Crystals of space group Pmmm: density and lattice parameter a

The table lists the density and lattice parameter a of 9 crystals of space group Pmmm, calculated with PBE+rVV10L in VASP. The mean atomic mass follows from the formula alone and does not come from the calculations.

\begin{tabular}{lrrr}
\hline
crystal & density (g/cm³) & mean atomic mass (u) & a (Å) \\
\hline
Hf2NbWGe8 & 9.93 & 101.23 & 3.394 \\
Ta2Co3Ru3 & 13.11 & 105.24 & 3.747 \\
MnZnNi2 & 8.22 & 59.43 & 2.773 \\
Ta2Al3Ru3 & 10.26 & 93.26 & 3.089 \\
NbWMo2Ge8 & 9.28 & 87.47 & 3.347 \\
Cr3GaB4 & 6.40 & 33.62 & 2.941 \\
NbV2WGe8 & 8.61 & 79.97 & 3.327 \\
Ta2Ni3Ru3 & 12.95 & 105.15 & 3.732 \\
Ta2NbWGe8 & 10.43 & 101.64 & 3.383 \\
\hline
\end{tabular}

There is a tendency for the lattice parameter a to be larger where the mean atomic mass is higher. MnZnNi2 and Cr3GaB4 run against this tendency. MnZnNi2 has the higher mean atomic mass of the two (59.43 u against 33.62 u), yet its lattice parameter a is smaller (2.773 Å against 2.941 Å). Ta2Co3Ru3 shows the largest lattice parameter a, 3.747 Å. At the other end, MnZnNi2 has the smallest lattice parameter a, 2.773 Å. A mean lattice parameter a of 3.488 Å is found for the 4 crystals that contain tantalum, while the other crystals average 3.156 Å.

Calculations of this kind do not show whether all of these crystals can be made. Some of them exist only on paper.